Calculated electron affinity, ionisation energy and band gap for films with (100) faces that contain oxygen

Using CP2K 2026.2 with PBE+D3(BJ), the electron affinity, ionisation energy and band gap were calculated for 10 films with (100) faces that contain oxygen. The table shows the results. Structures were not relaxed with the method used here but earlier, with PBEsol.

| crystal | crystal structure | film | electron affinity (eV) | ionisation energy (eV) | band gap (eV) |
|---|---|---|---|---|---|
| GeO2(100) | rutile | 13.3 Å | 6.308 | 8.3 | 1.96 |
| SnSiO4(100) | I-4 | 5.3 Å | 5.326 | 7.8 | 2.42 |
| Al2O3(100) | C2/m | 17.2 Å | 2.565 | 7.0 | 4.47 |
| SiGeO4(100) | Pmn2_1 | 8.3 Å | 5.800 | 6.9 | 1.07 |
| AlInO3(100) | C2/m | 18.9 Å | 4.163 | 6.7 | 2.53 |
| Mg2Sn3O8(100) | C2/m | 9.9 Å | 4.055 | 6.6 | 2.52 |
| MgZn5O6(100) | C2 | 14.5 Å | 4.780 | 6.1 | 1.33 |
| KLaC2O6(100) | Pmn2_1 | 5.1 Å | 2.378 | 5.8 | 3.40 |
| Bi2SeO2(100) | I4/mmm | 7.7 Å | 3.376 | 4.8 | 1.40 |
| K2HgO2(100) | I4/mmm | 3.9 Å | 0.907 | 2.7 | 1.83 |

For the electron affinity, the extremes are GeO2(100) at 6.308 eV and K2HgO2(100) at 0.907 eV. A larger electron affinity mostly goes with a higher ionisation energy in this table. Compare MgZn5O6(100) with Al2O3(100). The electron affinity of MgZn5O6(100) is larger (4.780 eV against 2.565 eV), while its ionisation energy is lower (6.1 eV against 7.0 eV).